Below are calculated values of the ionisation energy, minimum direct gap and energy above the bulk for 6 sheets that contain iodine. The method is LDA, and the program is SIESTA 5.4.2.

| crystal | form | ionisation energy (eV) | minimum direct gap (eV) | energy above the bulk (J/m²) |
|---|---|---|---|---|
| MgI2 | 2 layers | 6.44 | 4.0 | 0.1 |
| YIO | 2 layers | 6.38 | 3.6 | 0.2 |
| PbI2 | 4 layers | 6.16 | 2.1 | 0.2 |
| MgIBr | single layer | 6.12 | 3.8 | 0.2 |
| ZrIN | 2 layers | 5.76 | 1.1 | 0.2 |
| HfIN | single layer | 5.05 | 2.1 | 0.2 |

The table shows a link between the two properties. A higher ionisation energy mostly comes with a larger minimum direct gap. The tendency fails for YIO and MgIBr. Of the two, YIO has the higher ionisation energy, with 6.38 eV against 6.12 eV. But the minimum direct gap of YIO is smaller: 3.6 eV against 3.8 eV. For PbI2 and MgIBr, the ionisation energy is nearly the same, 6.16 eV against 6.12 eV. The minimum direct gap differs clearly, 2.1 eV against 3.8 eV. At the top of the range in ionisation energy stands MgI2, with 6.44 eV. At the bottom stands HfIN, with 5.05 eV.